The following table collects calculated mean nearest-neighbour distance, Debye temperature, Young's modulus and density for 9 crystals of three elements. We obtain them with PET-OMat-S in UPET.

```
crystal          structure  mean nearest-neighbour distance (Å)  elastic Debye temperature (K)  Young's modulus (GPa)  density (g/cm³)
TaNbW2                C2/m                                 2.78                          269.6                 183.38            15.57
Ti3TaMn4              Fmmm                                 2.59                          393.8                 176.09             8.34
Al2CoCu               P2_1                                 2.42                          486.6                 173.74             5.77
LaMo2B2             I4/mmm                                 2.46                          375.1                 149.20             7.32
Co3AuSn4              P2/m                                 2.58                          252.9                 101.79             9.46
Cu3PS3                 R3c                                 2.21                          282.3                  54.27             4.26
SrYMg4              P6_3mc                                 3.24                          271.6                  42.80             2.68
Li2FeTe2             P-4m2                                 2.73                          187.4                  30.08             4.17
CsBaI3    cubic perovskite                                 3.68                           84.8                   9.45             3.45
```

Of all entries, TaNbW2 has the highest Young's modulus, at 183.38 GPa, and CsBaI3 the lowest Young's modulus, at 9.45 GPa. In most cases, a crystal with a higher Young's modulus also shows a higher density. Al2CoCu runs against this tendency: its Young's modulus is higher than that of Co3AuSn4 (173.74 GPa against 101.79 GPa), yet its density is lower (5.77 g/cm³ against 9.46 g/cm³).